For 19 crystals of two elements, the density and volume per atom were calculated with CHGNet 0.3.0 in the chgnet package. The results are listed in the table below. The mean atomic mass follows from the formula of each crystal and therefore does not depend on the calculations.

| crystal | structure | density (g/cm³) | mean atomic mass (u) | volume per atom (Å³) |
|---|---|---|---|---|
| HfPt | CsCl type | 16.791 | 187 | 18.47 |
| Ba4Bi3 | I-43d | 6.185 | 168 | 45.11 |
| AgW3 | Cmmm | 16.573 | 165 | 16.52 |
| IrRu | R-3m | 17.103 | 147 | 14.24 |
| TlAs | zinc blende | 7.343 | 140 | 31.58 |
| GaSn3 | Fm-3m | 6.908 | 106 | 25.59 |
| YSb | rock salt | 5.827 | 105 | 30.02 |
| Zr3Si | P4_2/n | 6.033 | 75 | 20.77 |
| MgAg | CsCl type | 5.895 | 66 | 18.61 |
| LaSi2 | I4_1/amd | 4.992 | 65 | 21.63 |
| Ta2O5 | I4/mmm | 5.463 | 63 | 19.19 |
| TiCo3 | I4/mmm | 8.007 | 56 | 11.65 |
| GeS | rock salt | 4.363 | 52 | 19.92 |
| Ga2O3 | C2/m | 5.680 | 37 | 10.96 |
| MnSi2 | I4/mcm | 4.952 | 37 | 12.42 |
| Al12Mo | Im-3 | 3.228 | 32 | 16.61 |
| ScN | rock salt | 4.233 | 29 | 11.56 |
| AlN | zinc blende | 3.198 | 20 | 10.64 |
| BN | zinc blende | 3.468 | 12 | 5.94 |

Sorted by mean atomic mass, the crystals fall roughly into the same order by density. A higher mean atomic mass usually comes with a higher density. Compare YSb (mean atomic mass 105 u, density 5.827 g/cm³) with TiCo3 (mean atomic mass 56 u, density 8.007 g/cm³). The mean atomic mass is higher for YSb, but the density is lower, contrary to the tendency. The atoms of YSb are heavier, yet YSb is less dense than TiCo3. The reason is the volume per atom: 30.02 Å³ for YSb against 11.65 Å³ for TiCo3. Density is mean atomic mass divided by volume per atom, so the extra volume more than offsets the extra mass.